Elastic constant C44 and Debye temperature for crystals of three elements

Set: 17 crystals of three elements. Quantities: elastic constant C44 and Debye temperature. Source: PET-OMAD-S+D3(BJ) calculations in UPET 0.3.1.

```
crystal	structure	C44 (GPa)	elastic Debye temperature (K)
InCuTe2	I-42d	26	184.0
AlIn2Sb3	P3m1	20	212.6
K2BaS2	P-3m1	17	220.5
InPS4	I-4	25	275.4
HfRhAs	half-Heusler	73	296.3
Al2AsP	P-4m2	51	418.8
AlGa3P4	P-4m2	58	419.4
Al2AsP	R3m	34	420.7
NaLi2As	Heusler	41	429.7
Al4InP5	R3m	34	433.6
LuInN2	I4_1/amd	150	482.8
YInN2	I4_1/amd	106	517.5
ScInN2	P4/mmm	124	634.5
AlB3P4	P-4m2	84	764.0
Si5PbC6	P31m	125	792.7
ZrSi5C6	P31m	118	836.9
Si4GeC5	R3m	143	991.2
```

- A higher elastic constant C44 usually goes with a higher Debye temperature in this table.
- The trend fails for HfRhAs against Al4InP5. Elastic constant C44: 73 GPa and 34 GPa. Debye temperature: 296.3 K and 433.6 K. The Debye temperature of HfRhAs is lower despite the higher elastic constant C44.
- The elastic constant C44 is highest for LuInN2 and lowest for K2BaS2. The two values are 150 GPa and 17 GPa.